Density and volume per atom for a set of crystals of two elements

We report the density and volume per atom of 9 crystals of two elements. The values were obtained from PBE calculations in ABINIT. The mean atomic mass in the table is not a result of the calculations. It follows directly from the chemical formula.

```
crystal,structure,mean atomic mass (u),density (g/cm³),volume per atom (Å³)
AuPt,WC type,196,19.4,16.82
TlI,CsCl type,166,6.9,39.60
MoSi2,I4/mmm,51,6.2,13.59
CdTe,zinc blende,120,5.5,36.24
ZnSe,zinc blende,72,5.1,23.56
ScB,P4/mmm,28,3.6,13.02
AlN,wurtzite,20,3.2,10.67
BP,zinc blende,21,2.9,11.80
LiO,P4/mmm,11,2.6,7.45
```

On the whole, the volume per atom and the mean atomic mass rise together, with a larger volume per atom mostly matching a higher mean atomic mass. The tendency does not hold for CdTe and AuPt. Although CdTe has a larger volume per atom, 36.24 Å³ compared with 16.82 Å³, its mean atomic mass of 120 u is lower than the 196 u of AuPt.